# Values of density, mean nearest-neighbour distance and band gap in crystals that contain cadmium

The table lists the density, mean nearest-neighbour distance and band gap of 11 crystals that contain cadmium, calculated with AM05 in SIESTA. The mean atomic mass is determined by the formula and is independent of the calculations.

| crystal | structure | density (g/cm³) | mean atomic mass (u) | mean nearest-neighbour distance (Å) | band gap (eV) |
|---|---|---|---|---|---|
| RbCdBr3 | cubic perovskite | 4.29 | 88 | 2.9955 | 0.545 |
| CdAu | R-3m | 14.24 | 155 | 2.8973 | 0.000 |
| Cd2NiAuPb2 | F222 | 11.68 | 149 | 2.8291 | 0.000 |
| ZnCd2Te3 | Cmc2_1 | 5.69 | 112 | 2.7140 | 0.951 |
| CdHgTeSe | R3m | 6.72 | 130 | 2.7026 | 0.000 |
| LiAlCd2Te4 | I-42m | 4.97 | 96 | 2.6929 | 1.693 |
| Cd2SeS | Pmn2_1 | 5.19 | 84 | 2.5643 | 0.863 |
| Cd4SeS3 | Amm2 | 5.08 | 78 | 2.5340 | 1.009 |
| ZnCd3O4 | P-43m | 6.50 | 58 | 2.0574 | 0.000 |
| Zn5CdO6 | Cm | 5.93 | 45 | 1.9834 | 0.614 |
| V2ZnCdO7 | C2 | 4.51 | 36 | 1.7902 | 2.400 |

As the density increases, the band gap tends to decrease. One departure from the trend concerns ZnCd2Te3 and RbCdBr3. The density is 5.69 g/cm³ for ZnCd2Te3 and 4.29 g/cm³ for RbCdBr3, while the band gap is 0.951 eV and 0.545 eV respectively, so the band gap of ZnCd2Te3 is larger.